Bismuth-doped crystals and their maximum gap near the Fermi level and maximum atomic spin moment

Below are 6 bismuth-doped crystals with their maximum gap near the Fermi level and maximum atomic spin moment. The values come from calculations with TASK, run in VASP 6.6.1. The geometries used here were relaxed with another method, r2SCAN.

\begin{tabular}{lrrrr}
\hline
crystal & crystal structure & defect & max. gap near the Fermi level (eV) & max. spin moment of an atom (μB) \\
\hline
Sr2SnO4 & Cmce & Bi-doped, cell of 28 atoms & 2.889 & 0.192 \\
BeS & zinc blende & Bi-doped, cell of 54 atoms & 2.304 & 0.346 \\
ZnTe & wurtzite & Bi-doped, cell of 36 atoms & 1.568 & 0.360 \\
Mg2SiO4 & P-3m1 & Bi-doped, cell of 42 atoms & 3.830 & 0.286 \\
CdSiP2 & I-42d & Bi-doped, cell of 40 atoms & 0.755 & 0.262 \\
ZnAg2SiTe4 & I-4 & Bi-doped, cell of 40 atoms & 1.292 & 0.121 \\
\hline
\end{tabular}

In this table, the maximum atomic spin moment does not follow the maximum gap near the Fermi level in any clear way.